Work function and density of states near the Fermi level in films with (010) faces that contain silicon from calculations

Here, 9 films with (010) faces that contain silicon are listed with their work function and density of states near the Fermi level. Each value was computed with PBE in VASP 6.6.1. The atomic positions and cells were relaxed with PBEsol beforehand.

```
crystal                crystal structure                     film  work function (eV)  DOS within 0.2 eV of the Fermi level (states/eV per atom)
Ni2SiGe(010)                      P2_1/m                    6.8 Å                 4.7                                                        0.4
La3Lu2Pt10Si5Ge5(010)                  –  11 Å, Lu at the surface                 4.4                                                        0.5
La3Sc2Pt10Si5Ge5(010)                  –  11 Å, Sc at the surface                 4.5                                                        0.5
TiSi(010)                           Pnma                   10.9 Å                 3.9                                                        0.6
TaWSi2Ge2(010)                      Amm2                    9.3 Å                 4.2                                                        0.6
HfNiSiGe(010)                     P2_1/m                    5.5 Å                 4.4                                                        0.7
ZrSi(010)                           Cmcm                   14.8 Å                 3.2                                                        0.7
TiMoSi2(010)                       P-6m2                    8.8 Å                 3.7                                                        0.8
Ba6SiGe3Sb2(010)                       –   8 Å, Sb at the surface                 3.2                                                        0.9
```

Most crystals with a larger work function show a lower density of states near the Fermi level. This does not have to hold for every pair. One exception can be seen when HfNiSiGe(010) is compared with TiSi(010). HfNiSiGe(010) has the larger work function, 4.4 eV against 3.9 eV. But its density of states near the Fermi level is higher, 0.7 states/eV per atom against 0.6 states/eV per atom.